Calculated density and Fermi velocity of crystals of two elements

The density and Fermi velocity of the 8 crystals of two elements in the following table are calculated values, obtained with RPBE+D3 as implemented in GPAW.

| crystal | structure | density (g/cm³) | mean Fermi velocity (×10⁵ m/s) |
|---|---|---|---|
| GaSe | zinc blende | 4.2 | 4.1 |
| InSe | zinc blende | 4.5 | 4.8 |
| GaP | rock salt | 4.9 | 7.8 |
| GaSe | rock salt | 5.9 | 9.3 |
| SiC | WC type | 3.7 | 10.8 |
| Al2Au | antifluorite | 7.7 | 10.9 |
| Ga2Au | antifluorite | 9.6 | 11.2 |
| In2Au | antifluorite | 9.6 | 11.4 |

The density and the Fermi velocity tend to rise together: where the density is higher, the Fermi velocity is mostly higher too. This is not without exceptions. InSe, whose density of 4.5 g/cm³ is higher than that of SiC (3.7 g/cm³), has a Fermi velocity of 4.8 ×10⁵ m/s, which is lower than the 10.8 ×10⁵ m/s of SiC. A mean Fermi velocity of 6.1 ×10⁵ m/s is found for the 3 crystals that contain selenium, against 10.4 ×10⁵ m/s for all other entries.